This memo covers 9 crystals of space group P4/nmm that contain nitrogen. Their elastic constant C44, elastic constant C33, shear modulus and lattice parameter a come from PET-OMAD-S calculations run in UPET and are given in the table that follows.

| crystal | C44 (GPa) | C33 (GPa) | shear modulus (GPa) | a (Å) |
|---|---|---|---|---|
| ZrWN | 37.2 | 187 | 52.32 | 3.00 |
| HfTaN | 54.9 | 210 | 71.36 | 3.07 |
| GaInN2 | 74.5 | 274 | 86.73 | 3.17 |
| TiMo2N | 98.2 | 474 | 112.71 | 3.05 |
| ZrVN | 106.5 | 387 | 122.80 | 3.20 |
| YInN2 | 110.8 | 310 | 102.77 | 3.41 |
| TaVN | 129.5 | 453 | 153.88 | 3.05 |
| TaRuN | 132.0 | 420 | 154.20 | 2.98 |
| TaWN | 151.9 | 562 | 162.52 | 3.07 |

There is no clear connection here between shear modulus and lattice parameter a. The lattice parameter a spans a range from 2.98 Å for TaRuN up to 3.41 Å for YInN2.